This table covers 10 crystals that contain silicon. Listed are minimum direct gaps, calculated at the MS2 level with GPAW. Geometries come from an earlier relaxation with PBE. Unlike the other columns, mean atomic mass follows from the formula alone.

| crystal | structure | mean atomic mass (u) | minimum direct gap (eV) |
|---|---|---|---|
| K2HgSiSe4 | I-4 | 78 | 1.92 |
| SiGe | wurtzite | 50 | 0.94 |
| Si2Ge | C2/m | 43 | 1.50 |
| SiSnC2 | P-4m2 | 43 | 2.18 |
| SiGeO4 | I4_1md | 27 | 2.98 |
| SiC | P6_3mc | 20 | 3.41 |
| Si3N4 | Fd-3m | 20 | 3.78 |
| SiO2 | P3_121 | 20 | 6.40 |
| SiO2 | P3_221 | 20 | 6.40 |
| SiCO4 | C2 | 17 | 6.72 |

In most pairs of crystals, the one with the higher mean atomic mass has the smaller minimum direct gap. Compare K2HgSiSe4 and SiGe: K2HgSiSe4 has the higher mean atomic mass (78 u, 50 u), yet its minimum direct gap of 1.92 eV is larger than that of SiGe, 0.94 eV. Of all entries, SiCO4 shows the largest minimum direct gap and SiGe the smallest: 6.72 eV against 0.94 eV. Mean minimum direct gap is 5.62 eV for the 4 crystals that contain oxygen and 2.29 eV for the rest.